Below are the defect formation energy and maximum shift of a host atom of 7 point defects in crystals that contain tungsten. They were calculated, not measured. The method was SevenNet-l3i5, and the program was SevenNet 0.13.0.

| crystal | crystal structure | defect | defect formation energy (eV) | max. shift of a host atom (Å) |
|---|---|---|---|---|
| CrWMo2N4 | P-3m1 | Mo-on-Cr antisite, cell of 32 atoms | 0.66 | 0.047 |
| HfWN2 | P-6 | W-on-Hf antisite (6-fold site), cell of 36 atoms | 2.85 | 0.111 |
| TaW | CsCl type | Ta vacancy, cell of 31 atoms | 3.53 | 0.116 |
| TaWC2 | Pmm2 | Ta vacancy, cell of 31 atoms | 3.95 | 0.172 |
| W2MoN3 | Amm2 | Mo-on-W antisite (site 2 of 2), cell of 30 atoms | -0.66 | 0.176 |
| WSiC2 | R3m | W vacancy, cell of 27 atoms | 2.71 | 0.210 |
| NbW2C2N | P3m1 | N interstitial, cell of 25 atoms | 2.17 | 0.602 |

Sorted by maximum shift of a host atom, the table starts with the Mo-on-Cr antisite in CrWMo2N4 at 0.047 Å. It ends with the N interstitial in NbW2C2N at 0.602 Å. The maximum shift of a host atom and the defect formation energy show no clear relation in this table. Taken together, the 3 crystals that contain carbon average 0.328 Å in maximum shift of a host atom. The remaining crystals average 0.113 Å. The energies are for neutral defects. The pure elements serve as the source and sink of exchanged atoms.